# Point defects in crystals that contain cadmium: distance to the site's neighbours and change in volume per atom

The table lists the distance to the site's neighbours and change in volume per atom of 9 point defects in crystals that contain cadmium, which we calculate with MACE-MPA-0 in MACE.

```
crystal	crystal structure	defect	mean distance to neighbours (Å)	change in volume (%)
Ga4CdBi4S	Cm	Ge-doped, cell of 30 atoms	2.792	0.2
ZnCd3Te3Se	R3m	As-doped, cell of 32 atoms	2.550	-1.0
CdPbTe2	R-3m	14.3% Al	2.899	-0.6
ScInCdO4	R3m	Cl-doped, cell of 28 atoms	2.347	4.3
CaCdC2O6	R-3	Lu-doped, cell of 40 atoms	2.232	-1.7
In2CdSnAs4	I-42m	Bi-doped, cell of 32 atoms	2.795	1.3
CdO	rock salt	6.25% Cr	2.133	-1.0
CdTe	wurtzite	25% Ga	2.811	-1.1
Mg2Zn3CdS6	P3m1	5.56% P	2.330	0.5
```

Sorting by the distance to the site's neighbours leaves the change in volume per atom without any clear pattern.